Sheets that contain sulfur: effective electron mass and minimum direct gap

Each row is one of 17 sheets that contain sulfur, and the columns give its effective electron mass and minimum direct gap as calculated with GLLB-SC using GPAW. The structures themselves were relaxed with r2SCAN, not with the method used for the values.

```
crystal    electron mass (mₑ)  minimum direct gap (eV)
SnBiSbS4                  0.2                     1.46
In4TeSe2S                 0.2                     2.31
In4Se3S                   0.2                     2.82
Ga4TeSe2S                 0.2                     2.41
In2SeS                    0.2                     2.95
GaInS2                    0.2                     3.31
Ga4Se3S                   0.3                     3.43
Ga2SeS                    0.4                     3.69
HfPtSe3S                  0.4                     1.30
Hf2SeS3                   0.5                     2.04
Al4TeSeS2                 0.5                     2.62
PtSnSe3S                  0.5                     1.67
Al4TeSe2S                 0.5                     2.77
ZrPtSe3S                  0.5                     1.29
ZnSnS2                    0.6                     3.35
PdS2                      0.6                     2.45
GaSnSbS4                  0.6                     1.22
```

Among these crystals, GaSnSbS4 has the smallest minimum direct gap (1.22 eV) and Ga2SeS the largest (3.69 eV). Knowing the effective electron mass of a crystal here tells you little about its minimum direct gap. Averaged over the 3 crystals that contain platinum, the minimum direct gap is 1.42 eV. The remaining crystals average 2.63 eV.